# Crystals of space group Cmmm that contain oxygen: density and lattice parameter c

For 7 crystals of space group Cmmm that contain oxygen, the table gives the density and lattice parameter c as calculated with HSE06 in the unnamed plane-wave code.

```
crystal  density (g/cm³)   c (Å)
ZrTi2O               5.8  3.0111
ScWO4                7.0  2.9953
LaWO4                7.5  3.3712
Ta2O5                7.6  3.8494
AlWO4                7.7  2.8191
ErWO4                8.9  3.2931
LuWO4                9.3  3.2462
```

The lattice parameter c is largest for Ta2O5 and smallest for AlWO4: 3.8494 Å against 2.8191 Å. In this table, the density and the lattice parameter c show no clear relation. Compare Ta2O5 and AlWO4. Their density nearly matches (7.6 g/cm³, 7.7 g/cm³), while the lattice parameter c clearly differs (3.8494 Å, 2.8191 Å).